Calculated formation energy, mean nearest-neighbour distance and Fermi velocity of crystals that contain iron

We calculated the formation energy, mean nearest-neighbour distance and Fermi velocity of 12 crystals that contain iron using PBE as implemented in the unnamed code. The table below collects the values.

| crystal | formation energy (eV/atom) | mean nearest-neighbour distance (Å) | mean Fermi velocity (×10⁵ m/s) |
|---|---|---|---|
| FeCuSO (P3m1) | -0.49 | 2.082 | 1.81 |
| Mn2FeCo (F-43m) | 0.07 | 2.457 | 1.84 |
| MnFe2Ni (P2/m) | 0.10 | 2.469 | 2.27 |
| FeNi3 (Fm-3m) | 0.02 | 2.443 | 2.48 |
| TiFe2Pd (P4mm) | -0.23 | 2.567 | 2.50 |
| Fe2CoNi (Imm2) | 0.05 | 2.470 | 2.52 |
| AlGaFe2 (P4/mmm) | -0.19 | 2.496 | 2.63 |
| FeNi3 (R-3m) | -0.01 | 2.501 | 2.69 |
| FeCoPd2 (Pmmm) | 0.00 | 2.671 | 2.81 |
| MnFe3 (P-6m2) | 0.04 | 2.417 | 3.07 |
| Fe2NiAu (P2/m) | 0.15 | 2.612 | 3.39 |
| FePd3 (Pmmm) | -0.08 | 2.711 | 3.72 |

The mean nearest-neighbour distance and the Fermi velocity tended to go up together in this table. One exception was TiFe2Pd compared with MnFe3. Its mean nearest-neighbour distance was larger, at 2.567 Å versus 2.417 Å, but its Fermi velocity, at 2.50 ×10⁵ m/s, was lower than the 3.07 ×10⁵ m/s of MnFe3. At one end of the range was FePd3, with a Fermi velocity of 3.72 ×10⁵ m/s. At the other was FeCuSO, with 1.81 ×10⁵ m/s.